Crystals that contain oxygen, calculated minimum direct gap, volume per atom and density

Using VASP with PBE, we computed the minimum direct gap, volume per atom and density of 14 crystals that contain oxygen. The table gives the values. The mean atomic mass in the table was taken from the formula, not calculated.

```
crystal              minimum direct gap (eV)  volume per atom (Å³)  mean atomic mass (u)  density (g/cm³)
ScAlSi2O7 (C2)                          4.60                10.746                  21.8            3.373
Sc2O3 (R3m)                             3.57                12.556                  27.6            3.648
CsHSO4 (P2_1/c)                         5.40                17.567                  32.9            3.105
MgCdSiGeO6 (R3)                         2.87                10.383                  33.3            5.332
CaGa4O7 (C2/c)                          2.52                14.074                  35.9            4.237
YScNb2O8 (P1)                           2.97                11.743                  37.3            5.275
NaLi3Ta2Nb2O12 (Cm)                     3.55                15.061                  39.2            4.319
ScHfTiCuO6 (R3)                         1.28                11.753                  43.1            6.087
BaTi2SnO6 (I4mm)                        2.38                14.794                  44.8            5.026
Zn2SnO3 (Cmc2_1)                        2.17                14.210                  49.6            5.794
ZnIn2O4 (R3m)                           0.50                13.626                  51.3            6.250
Lu2SiO5 (P2_1/c)                        4.82                12.393                  57.3            7.671
HfSnO4 (Pnc2)                           2.79                12.401                  60.2            8.061
MgMoPb2O6 (I4/m)                        2.00                12.930                  63.1            8.099
```

MgMoPb2O6 came out with the highest density, 8.099 g/cm³, while CsHSO4 had the lowest density, 3.105 g/cm³. On the whole, the density tended to be higher where the mean atomic mass was higher. The trend did not hold for NaLi3Ta2Nb2O12 and MgCdSiGeO6: NaLi3Ta2Nb2O12 had the higher mean atomic mass (39.2 u, against 33.3 u for MgCdSiGeO6), but its density, 4.319 g/cm³, was lower than that of MgCdSiGeO6, 5.332 g/cm³. NaLi3Ta2Nb2O12 was less dense than MgCdSiGeO6 even though its atoms were heavier. They took up more room, 15.061 Å³ per atom against 10.383 Å³, and that accounted for the difference. CsHSO4 and MgCdSiGeO6 had nearly the same mean atomic mass (32.9 u and 33.3 u) but clearly different densities (3.105 g/cm³ and 5.332 g/cm³).